UPET calculations with PET-OMat-S gave the density, elastic constant C33, elastic constant C44 and maximum zone-centre phonon frequency without LO shift of the 18 crystals of space group P-6m2 tabulated below.

\begin{tabular}{lrrrr}
\hline
crystal & density (g/cm³) & C33 (GPa) & C44 (GPa) & max. phonon at Γ, no LO shift (cm⁻¹) \\
\hline
Na6SiS & 1.602 & 40.64 & 7.19 & 235.0 \\
Al9CdCoMo & 4.215 & 51.94 & 18.52 & 386.1 \\
Ga6CuRu & 7.385 & 125.79 & 5.54 & 219.5 \\
InCu2Ag3 & 9.228 & 140.25 & 32.25 & 193.3 \\
GaCu6Bi & 9.475 & 160.63 & 43.54 & 208.6 \\
Al6CoAu & 5.407 & 172.56 & 4.60 & 387.2 \\
TaSbS2 & 7.203 & 191.33 & 9.68 & 386.6 \\
Al3Rh & 4.912 & 210.92 & 2.89 & 338.4 \\
Ga3InC3 & 5.913 & 218.04 & 26.11 & 607.6 \\
Al6CoPt & 5.631 & 236.36 & 29.73 & 399.2 \\
DyFePd4 & 10.072 & 242.03 & 35.31 & 270.6 \\
Ni2CuPt & 12.432 & 299.92 & 53.18 & 263.1 \\
Ni3Pd & 9.668 & 310.90 & 47.42 & 277.0 \\
VCo2Ir2Ge & 12.895 & 371.64 & 18.56 & 257.7 \\
NiRh5 & 11.613 & 375.25 & 54.15 & 251.5 \\
Mn3Pt2Re3 & 17.005 & 492.43 & 126.66 & 240.5 \\
NiIr5 & 20.090 & 511.43 & 75.91 & 243.9 \\
WMo2C3 & 10.896 & 874.83 & 223.27 & 710.5 \\
\hline
\end{tabular}

The elastic constant C44 is highest for WMo2C3 and lowest for Al3Rh, at 223.27 GPa and 2.89 GPa. Density and elastic constant C44 tend to rise together: a higher density mostly means a higher elastic constant C44. VCo2Ir2Ge and GaCu6Bi run against the tendency. VCo2Ir2Ge has the higher density, 12.895 g/cm³ against 9.475 g/cm³, yet the lower elastic constant C44, 18.56 GPa against 43.54 GPa.